**Crystals of space group R3m: minimum direct gaps**

Values of minimum direct gaps for 6 crystals of space group R3m are given below. They were calculated with VASP at the MS-B86bl level. Structures were taken from an earlier relaxation with r2SCAN. The atomic mass column is taken from the formula. It was not calculated.

| crystal | mean atomic mass (u) | minimum direct gap (eV) |
|---|---|---|
| CoBiO3 | 63.18 | 0.8 |
| ZnTe | 96.49 | 1.4 |
| ZnSe | 72.18 | 1.7 |
| ZnS | 48.72 | 2.6 |
| ZnO | 40.69 | 0.9 |
| InGaZnO4 | 44.85 | 1.4 |

Of all crystals listed, ZnS has the largest minimum direct gap (2.6 eV) and CoBiO3 the smallest (0.8 eV). In this table the minimum direct gap and the mean atomic mass show no clear relation. The 3 crystals that contain oxygen have a mean minimum direct gap of 1.0 eV. The others have a mean of 1.9 eV. Consider ZnO 0.9 eV, ZnS 2.6 eV, ZnSe 1.7 eV, ZnTe 1.4 eV. Only one element differs, moving down a group, but the minimum direct gap goes up and down.